Minimum direct gaps calculated for crystals of space group Fm-3m that contain fluorine

Using GPAW with MS2, we calculated the minimum direct gaps of 8 crystals of space group Fm-3m that contain fluorine. The table summarizes the values. The calculations were performed on crystal structures previously relaxed with r2SCAN. Unlike the other columns, the mean atomic mass comes from the formula alone, not from the calculations.

| crystal | minimum direct gap (eV) | mean atomic mass (u) |
|---|---|---|
| Tl2SnF6 | 4.495 | 71.27 |
| BiF3 | 4.418 | 66.49 |
| Cs2SnF6 | 6.399 | 55.39 |
| In2SnF6 | 3.179 | 51.37 |
| SbF3 | 3.700 | 44.69 |
| InF3 | 1.873 | 42.95 |
| YF3 | 6.656 | 36.48 |
| K2SnF6 | 6.163 | 34.54 |

No consistent pattern links the mean atomic mass to the minimum direct gap here. At the upper end of the minimum direct gap values is YF3, with 6.656 eV. At the lower end is InF3, with 1.873 eV.